Lattice parameter b and lattice parameter c in crystals of space group P2/c

For 12 crystals of space group P2/c, the lattice parameter b and lattice parameter c given below were obtained from PET-MAD-S 1.6+D3(BJ) calculations performed in UPET.

```json
[
  {"crystal": "ZrI4", "b (Å)": 8.32, "c (Å)": 7.07},
  {"crystal": "ZrBr4", "b (Å)": 7.74, "c (Å)": 6.57},
  {"crystal": "ZrPtSe4", "b (Å)": 7.21, "c (Å)": 6.39},
  {"crystal": "TiBr4", "b (Å)": 7.60, "c (Å)": 6.31},
  {"crystal": "ZrCl4", "b (Å)": 7.34, "c (Å)": 6.25},
  {"crystal": "HfCl4", "b (Å)": 7.33, "c (Å)": 6.22},
  {"crystal": "SnCl4", "b (Å)": 7.21, "c (Å)": 6.19},
  {"crystal": "TiCl4", "b (Å)": 7.19, "c (Å)": 5.94},
  {"crystal": "YScAlN3", "b (Å)": 6.33, "c (Å)": 5.53},
  {"crystal": "YTaO4", "b (Å)": 5.42, "c (Å)": 5.29},
  {"crystal": "ScTaO4", "b (Å)": 5.65, "c (Å)": 5.09},
  {"crystal": "AlAgW2O8", "b (Å)": 5.63, "c (Å)": 4.87}
]
```

The lattice parameter b of ZrI4, 8.32 Å, is the largest lattice parameter b in the set. At the other end lies YTaO4, with 5.42 Å. Across the table, lattice parameter c and lattice parameter b tend to increase together: crystals with a larger lattice parameter c mostly have a larger lattice parameter b. ZrPtSe4 and ZrCl4 depart from this tendency. ZrPtSe4 has the larger lattice parameter c (6.39 Å against 6.25 Å), yet its lattice parameter b (7.21 Å) is smaller than that of ZrCl4 (7.34 Å).